The density of states near the Fermi level and Fermi velocity in this table were calculated for 10 crystals that contain arsenic with WC. The calculations were run in Quantum ESPRESSO. The crystal structures had been relaxed with PBEsol before these calculations. The mean atomic mass follows from the formula, so it is not a calculated result.

| crystal | structure | DOS within 0.2 eV of the Fermi level (states/eV per atom) | mean Fermi velocity (×10⁵ m/s) | mean atomic mass (u) |
|---|---|---|---|---|
| FeAs | rock salt | 1.5 | 3.095 | 65 |
| MoAs | I4_1md | 0.7 | 3.423 | 85 |
| AlWAsC | P3m1 | 0.5 | 6.575 | 74 |
| FeAs | NiAs type | 0.9 | 3.334 | 65 |
| CoAs | NiAs type | 0.6 | 4.900 | 67 |
| WAs | I4_1md | 0.6 | 4.109 | 129 |
| CoAs | wurtzite | 0.9 | 2.172 | 67 |
| In2AsN | R3m | 0.2 | 3.789 | 80 |
| CuIrSbAs | P3m1 | 0.6 | 5.260 | 113 |
| CoCuSbAs | P3m1 | 0.7 | 4.504 | 80 |

FeAs (rock salt) shows the highest density of states near the Fermi level in the table (1.5 states/eV per atom), while the lowest belongs to In2AsN (0.2 states/eV per atom). Taken as a whole, the table shows a tendency for the density of states near the Fermi level to be lower in crystals whose Fermi velocity is higher. Not every pair follows the pattern. For CoAs (NiAs type) and In2AsN, the Fermi velocities are 4.900 ×10⁵ m/s and 3.789 ×10⁵ m/s, so CoAs (NiAs type) has the higher Fermi velocity, yet the densities of states near the Fermi level are 0.6 states/eV per atom and 0.2 states/eV per atom, and the density of states near the Fermi level of CoAs (NiAs type) is the higher one.